Calculations with PET-OMAD-S+D3(BJ), run in UPET 0.3.1, provide the density, lattice parameter c and maximum zone-centre phonon frequency without LO shift of the 7 crystals of space group I-42m below.

| crystal | density (g/cm³) | c (Å) | max. phonon at Γ, no LO shift (cm⁻¹) |
|---|---|---|---|
| CdCu2SiTe4 | 6.11 | 11.63 | 364 |
| CdAu2SiTe4 | 7.40 | 12.13 | 343 |
| In4GeP2Te | 5.41 | 12.18 | 310 |
| NaInCd2Se4 | 5.01 | 11.59 | 224 |
| InCd2AgSe4 | 5.91 | 11.84 | 213 |
| InCd2CuSe4 | 5.92 | 11.82 | 212 |
| InCd2AuSe4 | 6.61 | 11.78 | 210 |

CdCu2SiTe4 shows the highest maximum zone-centre phonon frequency without LO shift in the table, at 364 cm⁻¹, while InCd2AuSe4 shows the lowest maximum zone-centre phonon frequency without LO shift, at 210 cm⁻¹. In these crystals, the lattice parameter c does not follow the maximum zone-centre phonon frequency without LO shift in any clear way. Among the crystals that contain selenium, 4 in number, the maximum zone-centre phonon frequency without LO shift averages 215 cm⁻¹. Among the rest it averages 339 cm⁻¹. The maximum zone-centre phonon frequency without LO shift neither rises nor falls all the way along InCd2CuSe4 212 cm⁻¹, InCd2AgSe4 213 cm⁻¹, InCd2AuSe4 210 cm⁻¹, where a single element descends its group.